**Table of Young's modulus, elastic constant C12 and maximum zone-centre phonon frequency without LO shift: crystals that contain indium**

Calculated with r2SCAN in VASP 6.6.1, the Young's modulus, elastic constant C12 and maximum zone-centre phonon frequency without LO shift of 9 crystals that contain indium are collected in the table below.

| crystal | structure | Young's modulus (GPa) | C12 (GPa) | max. phonon at Γ, no LO shift (cm⁻¹) |
|---|---|---|---|---|
| ScInN2 | P4/mmm | 312.8 | 75.7 | 523.31 |
| YScInN3 | P3m1 | 275.4 | 111.7 | 604.12 |
| InBAsP | R3m | 125.4 | 46.1 | 717.53 |
| GaInP2 | R3m | 108.4 | 45.6 | 357.73 |
| InAlSb2 | P3m1 | 67.9 | 33.7 | 308.84 |
| GaInSb2 | R3m | 66.8 | 29.6 | 208.20 |
| LaIn | CsCl type | 58.6 | 46.2 | 98.70 |
| In3AgP2Te2 | P-4m2 | 55.5 | 26.4 | 305.96 |
| In3AgSb2Te2 | P-4m2 | 46.7 | 24.0 | 181.06 |

The Young's modulus and the maximum zone-centre phonon frequency without LO shift mostly rise together across the table. ScInN2 and InBAsP run against this tendency: ScInN2 has the higher Young's modulus (312.8 GPa against 125.4 GPa), yet its maximum zone-centre phonon frequency without LO shift is lower, 523.31 cm⁻¹ against 717.53 cm⁻¹. The highest maximum zone-centre phonon frequency without LO shift in the table belongs to InBAsP, at 717.53 cm⁻¹, and the lowest to LaIn, at 98.70 cm⁻¹. Of the crystals listed, 3 contain antimony. Their mean maximum zone-centre phonon frequency without LO shift is 232.70 cm⁻¹, while that of the others is 434.56 cm⁻¹.